The density and volume per atom of crystals that contain antimony

Calculations with GFN1-xTB in tblite 0.8.0 supplied the density and volume per atom of the 16 crystals that contain antimony shown in the table. Mean atomic masses in the table follow from the formulas and are not outputs of the calculations.

```
crystal             density (g/cm³)  volume per atom (Å³)  mean atomic mass (u)
Al5SbP4 (Imm2)                2.879                 21.95                    38
B5SbAs2P2 (Imm2)              4.860                 13.24                    39
Al6SbAsP4 (Pm)                3.048                 21.90                    40
Ga8SbP7 (Cm)                  4.008                 23.21                    56
Al3GaSbAs2P (Cm)              4.111                 22.89                    57
Ga10SbAsP8 (Pm)               4.080                 23.23                    57
Al2Ga4SbAs3P2 (Cm)            4.383                 23.41                    62
AlGa3SbAsP2 (R3m)             4.331                 23.71                    62
AlGa3SbAsP2 (Aem2)            4.330                 23.72                    62
Al3GaSbAs3 (Ima2)             4.443                 23.23                    62
Al2Ga2SbAs3 (Cmm2)            4.688                 23.91                    67
Ga5SbAs4 (Cm)                 5.114                 25.00                    77
In4SbP3 (P3m1)                4.949                 28.27                    84
In4SbAsP2 (P-4m2)             5.201                 28.65                    90
In5SbAs4 (R3m)                5.623                 29.40                   100
Pt7Sb (Fm-3m)                19.481                 15.85                   186
```

The mean atomic mass and the density tend to rise together in this table. Take AlGa3SbAsP2 (Aem2) and B5SbAs2P2. The mean atomic mass of AlGa3SbAsP2 (Aem2) is higher, 62 u against 39 u, but its density, 4.330 g/cm³, is lower than that of B5SbAs2P2, 4.860 g/cm³. Heavier atoms would by themselves raise the density of AlGa3SbAsP2 (Aem2) relative to B5SbAs2P2. They occupy more room, however (23.72 Å³ against 13.24 Å³ per atom), and this makes AlGa3SbAsP2 (Aem2) the less dense crystal. Of the entries, 11 contain phosphorus. Their density averages 4.198 g/cm³, against 7.870 g/cm³ for the others.

Such calculations leave open whether each of these crystals can be synthesized. Some of them have been described only theoretically.